# Computed effective electron mass, effective hole mass and volume per atom of crystals of space group P1

The table lists effective electron mass, effective hole mass and volume per atom for 8 crystals of space group P1. I calculated every value with PBEsol, running VASP.

```
crystal         electron mass (mₑ)  hole mass (mₑ)  volume per atom (Å³)
ScInSiGeO7                     0.4             2.0                12.241
Al3Ga2InAs4P2                  0.1             0.2                22.773
Al6Ga4In2As3P9                 0.3             0.2                21.711
Cd4Si2GeSnN8                   0.2             1.2                12.998
Zn2Ag4Si2S5O3                  0.3             1.2                17.349
MgZnCdO3                       0.2             0.5                13.202
AlAgTeS                        0.2             0.4                24.916
CaMgGe4O10                     0.3             3.9                10.974
```

In terms of volume per atom, the range runs from 10.974 Å³ for CaMgGe4O10 up to 24.916 Å³ for AlAgTeS. On the whole, the volume per atom falls as the effective hole mass rises in this table. AlAgTeS and Al6Ga4In2As3P9 go the other way. The effective hole mass is 0.4 mₑ for AlAgTeS and 0.2 mₑ for Al6Ga4In2As3P9, so larger for AlAgTeS, but the volume per atom of AlAgTeS is larger, 24.916 Å³ against 21.711 Å³. Averaged over the 3 crystals that contain aluminium, the volume per atom comes to 23.133 Å³. For the rest it is 13.353 Å³.